For 9 crystals of space group Cm, the band gaps were calculated with revPBE using GPAW. The results are tabulated below. The calculations started from structures already relaxed with LDA. The column for mean atomic mass came from the chemical formula alone, not from any calculation.

```
crystal      mean atomic mass (u)  band gap (eV)
ZnCd2SeS2                      72          1.278
Sc5SbTe5Se4                    87          0.315
Y3Ga2In3N8                     54          1.111
Bi5SbTe5Se4                   141          0.207
Ge2TeS                         76          0.417
GaInN2                         53          0.702
Ga5SbTe5Se4                    95          0.000
Y3Al2In3N8                     49          1.555
Y3AlGaIn3N8                    51          1.240
```

In most cases, a crystal with a larger band gap showed a lower mean atomic mass. Against this tendency, the mean atomic mass of ZnCd2SeS2 (72 u) was higher than that of GaInN2 (53 u), even though ZnCd2SeS2 had the larger band gap (1.278 eV against 0.702 eV). The band gap ranged from 0.000 eV for Ga5SbTe5Se4 up to 1.555 eV for Y3Al2In3N8. The 4 crystals that contain tellurium had a mean band gap of 0.235 eV. The others had a mean of 1.177 eV.